**Calculated transverse speed of sound and effective electron mass of crystals that contain magnesium**

Using VASP at the N12 level, the transverse speed of sound and effective electron mass were obtained for 6 crystals that contain magnesium. They are listed below. The mean atomic mass needs no calculation beyond the formula itself.

\begin{tabular}{lrrrr}
\hline
crystal & structure & mean atomic mass (u) & transverse speed of sound (km/s) & electron mass (mₑ) \\
\hline
MgHgTe2 & I-42d & 120 & 1.5 & 0.085 \\
CaMgInAgSe4 & I-4 & 75 & 1.6 & 0.177 \\
Mg2InAgSe4 & I-42m & 73 & 1.8 & 0.142 \\
Mg2ZnCdO4 & R-3m & 36 & 3.7 & 0.295 \\
MgTiO3 & R3c & 24 & 4.6 & 2.072 \\
MgSiO3 & R3c & 20 & 6.2 & 0.493 \\
\hline
\end{tabular}

The order by mean atomic mass is precisely the reverse of the order by transverse speed of sound. The extremes of transverse speed of sound are MgSiO3 with 6.2 km/s and MgHgTe2 with 1.5 km/s.